The table below gives elastic constant C33, Poisson's ratio and mean nearest-neighbour distance for 11 crystals that contain nitrogen, all calculated with rev-vdW-DF2 using VASP 6.6.1.

```
crystal,C33 (GPa),Poisson's ratio,mean nearest-neighbour distance (Å)
BN (P-6m2),36,0.2204,1.449
AlN (P-6m2),38,0.2937,1.819
B3AsN2 (R32),26,0.2372,1.555
BSbN2 (P-3m1),28,0.2784,1.843
B3SbN2 (R32),28,0.2676,1.593
B3PN2 (R32),25,0.2166,1.534
GaBN2 (P-6m2),28,0.3636,1.699
InN (wurtzite),213,0.3209,2.173
GaBAsN (P-6m2),25,0.2516,1.905
BN (P6_3/mmc),36,0.2258,1.449
B4PN3 (P-6m2),33,0.2634,1.575
```

Poisson's ratio ranges from 0.2166 for B3PN2 up to 0.3636 for GaBN2. I see a general tendency for a higher Poisson's ratio to go with a larger mean nearest-neighbour distance. GaBN2 does not fit the trend. Compared with GaBAsN, its Poisson's ratio is higher (0.3636 against 0.2516), while its mean nearest-neighbour distance is smaller (1.699 Å against 1.905 Å). I find a steady rise in Poisson's ratio along B3PN2 0.2166, B3AsN2 0.2372, B3SbN2 0.2676, as one element moves down its group.